Here are 7 films that contain arsenic, each with its surface energy and band gap. The numbers come from calculations with PBEsol, run in GPAW 26.7.0 with local orbitals.

| crystal | crystal structure | film | surface energy (J/m²) | band gap (eV) |
|---|---|---|---|---|
| AlGa2BAs4(11-20) | P3m1 | 3.8 Å | 0.49 | 1.36 |
| AlGa2SbAs2(010) | Imm2 | 6.2 Å | 0.71 | 0.00 |
| In3Sb2As(10-10) | P-3m1 | 14.2 Å | 0.61 | 0.00 |
| GaInBiAs(11-20) | R3m | 4.4 Å | 0.41 | 1.11 |
| In2SbAs(010) | Cm | 5.7 Å | 0.36 | 0.00 |
| GaAlAs2(11-20) | P3m1 | 6.0 Å | 0.74 | 0.84 |
| AlGaSbAs(11-20) | P3m1 | 4.2 Å | 0.54 | 1.62 |

Knowing the surface energy of a crystal here says little about its band gap. Of all the crystals here, GaAlAs2(11-20) has the highest surface energy, at 0.74 J/m². In2SbAs(010) has the lowest, at 0.36 J/m². Split the table in two. The 3 crystals that contain indium average 0.46 J/m² in surface energy, and the remaining ones average 0.62 J/m².